**Density and density of states near the Fermi level of crystals that contain germanium**

Listed here are the density and density of states near the Fermi level of 10 crystals that contain germanium. All values were obtained from LDA calculations run in GPAW 26.7.0.

| crystal | density (g/cm³) | DOS within 0.2 eV of the Fermi level (states/eV per atom) |
|---|---|---|
| Ge5Sn (I-4m2) | 5.543 | 0.044 |
| Ge2PbC (P3m1) | 8.152 | 0.469 |
| Ge5C (I-4m2) | 5.646 | 0.105 |
| Pd6Si2Ge (P-62m) | 10.187 | 0.221 |
| Ni2SiGe (P2_1/m) | 7.450 | 0.279 |
| WMoGeC (P3m1) | 12.105 | 0.359 |
| LiCo2Ge (Heusler) | 7.943 | 0.633 |
| MgCu2Ge (Heusler) | 6.908 | 0.245 |
| Si3GeSn2 (Imm2) | 4.515 | 0.078 |
| Mo6Si2Ge (P-62m) | 9.084 | 0.588 |

The lowest density is obtained for Si3GeSn2 (4.515 g/cm³) and the highest density for WMoGeC (12.105 g/cm³). Density and density of states near the Fermi level follow each other loosely: the crystals with a higher density are mostly those with a higher density of states near the Fermi level. Exceptions exist, such as Pd6Si2Ge compared with LiCo2Ge. The density of Pd6Si2Ge (10.187 g/cm³) is higher than that of LiCo2Ge (7.943 g/cm³), but its density of states near the Fermi level (0.221 states/eV per atom) is lower than 0.633 states/eV per atom.